# Calculated gap between filled and empty levels and maximum atomic spin moment of point defects in crystals that contain hafnium

This table contains gap between filled and empty levels and maximum atomic spin moment of 9 point defects in crystals that contain hafnium. The values come from HSE06 calculations run in the unnamed code.

```
crystal    crystal structure                      defect  gap between filled and empty levels (eV)  max. spin moment of an atom (μB)
HfSiO4              I4_1/amd                       25% V                                       3.2                               1.0
HfO2                P4_2/nmc                    6.25% Co                                       2.5                               3.3
La2MgHfO6             P2_1/c   N-doped, cell of 40 atoms                                       2.4                               0.7
Sr2Hf3O8                C2/m   P-doped, cell of 26 atoms                                       1.7                               0.5
HfPbO3                   R3c  Al-doped, cell of 30 atoms                                       1.1                               0.2
Hf3N4                  I-43d  Cr-doped, cell of 28 atoms                                       0.8                               2.1
HfNb3O6                  R-3  La-doped, cell of 40 atoms                                       0.8                               0.2
Hf2CN4                 P-3m1  Bi-doped, cell of 28 atoms                                       0.5                               0.2
SrHfO3                I4/mcm   K-doped, cell of 30 atoms                                       0.0                               0.1
```

- Where the gap between filled and empty levels is larger, the maximum atomic spin moment is usually larger too.
- Compared with Cr-doped Hf3N4, P-doped Sr2Hf3O8 has a larger gap between filled and empty levels (1.7 eV against 0.8 eV) but a smaller maximum atomic spin moment (0.5 μB against 2.1 μB), contrary to the tendency.
- The gap between filled and empty levels ranges from 0.0 eV for K-doped SrHfO3 to 3.2 eV for HfSiO4 with 25% V.